### Computed density of states near the Fermi level, change in volume per atom, distance to the site's neighbours and substitution energy in a set of cadmium-doped crystals

This table holds calculated density of states near the Fermi level, change in volume per atom, distance to the site's neighbours and substitution energy for 7 cadmium-doped crystals. The method was r2SCAN+D3(BJ), and the unnamed program.

| crystal | crystal structure | defect | DOS within 0.4 eV of the Fermi level (states/eV per atom) | change in volume (%) | mean distance to neighbours (Å) | substitution energy (eV) |
|---|---|---|---|---|---|---|
| TiSe2 | CdI2 type | Cd-doped, cell of 27 atoms | 0.3 | 1.01 | 2.73 | 4.0 |
| Al3Ru2 | I4/mmm | Cd-doped, cell of 45 atoms | 0.3 | 1.01 | 2.80 | 2.6 |
| ThAl2Au2 | P4/nmm | Cd-doped, cell of 30 atoms | 0.4 | 0.83 | 2.65 | 1.7 |
| Al4CuPt | R-3m | Cd-doped, cell of 24 atoms | 0.3 | 1.73 | 2.62 | 1.3 |
| Nb2GaC | P6_3/mmc | Cd-doped, cell of 32 atoms | 0.4 | 1.19 | 3.01 | 1.1 |
| In2Ag | I4/mcm | Cd-doped, cell of 24 atoms | 0.4 | 1.39 | 2.98 | 0.3 |
| AgSe | zinc blende | Cd-doped, cell of 32 atoms | 0.8 | 0.71 | 2.63 | -1.5 |

Among these crystals the substitution energy is highest for Cd-doped TiSe2 (4.0 eV) and lowest for Cd-doped AgSe (-1.5 eV). As a tendency, the crystals whose substitution energy is higher show a lower density of states near the Fermi level. Cd-doped ThAl2Au2 and Cd-doped Al4CuPt do not follow the tendency. The substitution energy is 1.7 eV for Cd-doped ThAl2Au2 and 1.3 eV for Cd-doped Al4CuPt, so higher for Cd-doped ThAl2Au2, while the density of states near the Fermi level of Cd-doped ThAl2Au2 (0.4 states/eV per atom) is higher than that of Cd-doped Al4CuPt (0.3 states/eV per atom).

All defects are taken as neutral. Their energies are given for exchange of atoms with the pure elements.